### Calculated volume per atom and density of crystals of space group P6_3mc

The following table contains the calculated volume per atom and density for 12 crystals of space group P6_3mc. All values were obtained with PBE in the unnamed code.

| crystal | volume per atom (Å³) | density (g/cm³) |
|---|---|---|
| TaN | 13.18 | 12.3 |
| GaN | 11.76 | 5.9 |
| Zn4SeO3 | 14.60 | 5.5 |
| ZnO | 12.32 | 5.5 |
| Zn2CdTe3 | 31.70 | 5.5 |
| Zn2BeTe3 | 27.20 | 5.3 |
| GaIn2As3 | 27.65 | 5.2 |
| Cd3SeS2 | 27.23 | 4.9 |
| As | 30.09 | 4.1 |
| Se | 35.70 | 3.7 |
| SnH | 27.50 | 3.6 |
| Sr | 54.84 | 2.7 |

Of the crystals in the table, Sr had the largest volume per atom (54.84 Å³) and GaN the smallest volume per atom (11.76 Å³). In most cases, a larger volume per atom was accompanied by a lower density.

For Zn2CdTe3 and Cd3SeS2, the relation was reversed: Zn2CdTe3 had the larger volume per atom (31.70 Å³, compared with 27.23 Å³), yet its density (5.5 g/cm³) was higher than that of Cd3SeS2 (4.9 g/cm³). Despite taking up more volume per atom, Zn2CdTe3 is denser than Cd3SeS2. Its atoms weigh 104.3 u on average, compared with 80.1 u for Cd3SeS2, and this accounts for the difference. As and SnH also ran counter to the tendency, in that As had a larger volume per atom than SnH (30.09 Å³ and 27.50 Å³, respectively) but a density that was higher (4.1 g/cm³ compared with 3.6 g/cm³). As has more volume per atom than SnH but is still denser. The reason is that its atoms are heavier on average, at 74.9 u compared with 59.9 u.